### Log entry, films with (100) faces that contain germanium: work function and density of states near the Fermi level

The table below lists the work function and density of states near the Fermi level of 8 films with (100) faces that contain germanium, all calculated with PBE in SIESTA 5.4.2. The crystal structures were relaxed beforehand with PBEsol, not with the method used for these values.

```
crystal        crystal structure   film  work function (eV)  DOS within 0.2 eV of the Fermi level (states/eV per atom)
CaMn2Ge2(100)             I4/mmm  7.9 Å               3.561                                                        0.6
LaPd2Ge2(100)             I4/mmm  8.7 Å               3.683                                                        0.6
TiSiGe(100)                 Fdd2  7.3 Å               3.797                                                        0.8
TiVSi3Ge(100)                 C2  8.2 Å               4.117                                                        0.6
NiPdGe2(100)              Pmn2_1  5.3 Å               4.217                                                        0.4
NiPdGe(100)               P4/nmm  9.0 Å               4.458                                                        0.3
NiPdSiGe(100)             Pmn2_1  3.4 Å               4.493                                                        0.5
Si3Ge2C(100)                Imm2  5.4 Å               4.819                                                        0.4
```

- Of all the entries, Si3Ge2C(100) has the largest work function, at 4.819 eV, and CaMn2Ge2(100) has the smallest, at 3.561 eV.
- If you sort by work function, you will see the density of states near the Fermi level fall as the work function rises for most of the crystals, though not for every one.
- For TiSiGe(100) and CaMn2Ge2(100) the rule breaks down. The work function is 3.797 eV for TiSiGe(100) and 3.561 eV for CaMn2Ge2(100), while the density of states near the Fermi level is 0.8 states/eV per atom for TiSiGe(100) and 0.6 states/eV per atom for CaMn2Ge2(100), so the density of states near the Fermi level of TiSiGe(100) is higher.
- Averaged over the 3 crystals that contain nickel, the work function is 4.389 eV, compared with 3.995 eV for the remaining ones.